Calculated values of effective electron mass, minimum direct gap, effective hole mass and formation energy for 9 crystals of space group I4_1/a follow. Method: PBE, program: VASP 6.6.1.

```
crystal  electron mass (mₑ)  minimum direct gap (eV)  hole mass (mₑ)  formation energy (eV/atom)
TaBiSe4               0.648                    0.527           0.505                     -0.3438
MgCu2O4               2.471                    0.629           2.837                     -1.1034
ZrHfSe4               0.262                    0.735           0.342                     -1.0632
ZrHfS4                0.337                    1.231           0.509                     -1.3265
Li4AsH                0.317                    1.413           0.983                     -0.5404
Li4PH                 0.350                    1.668           1.316                     -0.5410
TaBiO4                1.171                    3.590           1.425                     -2.1976
ScTaO4                1.686                    4.035           1.770                     -3.1286
MgZnF4                0.497                    4.619           4.088                     -2.8352
```

MgZnF4 has the largest minimum direct gap in the table, 4.619 eV, and TaBiSe4 the smallest, 0.527 eV. The formation energy and the minimum direct gap tend to move in opposite directions across the table.

Li4AsH and MgCu2O4 go against this: Li4AsH has the higher formation energy (-0.5404 eV/atom against -1.1034 eV/atom), yet its minimum direct gap is larger, 1.413 eV against 0.629 eV. Likewise, Li4PH has a higher formation energy than ZrHfS4, with -0.5410 eV/atom against -1.3265 eV/atom, but a larger minimum direct gap, with 1.668 eV against 1.231 eV.